For each of 10 crystals that contain molybdenum, the table gives the density of states near the Fermi level and degree of spin polarisation near the Fermi level as calculated with r2SCAN+rVV10 in VASP 6.6.1. The geometries were taken from an earlier relaxation with PBE+D3(BJ). These results say nothing about whether each crystal can be synthesised, and some of the structures exist only in theory.

| crystal | DOS within 0.2 eV of the Fermi level (states/eV per atom) | degree of spin polarisation (%) |
|---|---|---|
| TiMoTe2S2 (P-6m2) | 0.62 | 40.3 |
| TiMoTeS3 (P3m1) | 0.48 | 62.5 |
| VMoTe2S2 (P-6m2) | 0.45 | 10.2 |
| VMoSe2S2 (P-6m2) | 0.27 | 46.1 |
| ReMo2S6 (P3m1) | 0.26 | 68.3 |
| Hf2MoS6 (C2/m) | 0.25 | 58.8 |
| VMoTe3S (P3m1) | 0.20 | 43.3 |
| VMoS4 (P-6m2) | 0.13 | 53.4 |
| VMoSe2S2 (P3m1) | 0.13 | 47.9 |
| VMoSe4 (P-6m2) | 0.09 | 43.1 |

No clear pattern links the degree of spin polarisation near the Fermi level to the density of states near the Fermi level in these data. The values of density of states near the Fermi level span the interval between VMoSe4, with 0.09 states/eV per atom, and TiMoTe2S2, with 0.62 states/eV per atom.